We calculate the density of states near the Fermi level and mean nearest-neighbour distance of 8 crystals of space group P-3m1 with PBEsol, using VASP 6.6.1, and collect the results below.

| crystal | DOS within 0.2 eV of the Fermi level (states/eV per atom) | mean nearest-neighbour distance (Å) |
|---|---|---|
| Ta2NbSiC2 | 0.503 | 2.2668 |
| Ir2RuSi6 | 0.468 | 2.4389 |
| Ti2CdSiO6 | 0.362 | 1.9557 |
| Zr2TiN3 | 0.338 | 2.2067 |
| CuPdSn2 | 0.335 | 2.6611 |
| Zr2HfN3 | 0.301 | 2.2512 |
| TiTaAlC | 0.273 | 2.3106 |
| Co2PdSi6 | 0.249 | 2.2914 |

At 2.6611 Å, the mean nearest-neighbour distance of CuPdSn2 is the largest in the set. Ti2CdSiO6 has the smallest, 1.9557 Å. The mean nearest-neighbour distance gives no useful indication of the density of states near the Fermi level here. Ta2NbSiC2 and Co2PdSi6 share almost the same mean nearest-neighbour distance (2.2668 Å, 2.2914 Å) and still differ clearly in density of states near the Fermi level (0.503 states/eV per atom, 0.249 states/eV per atom).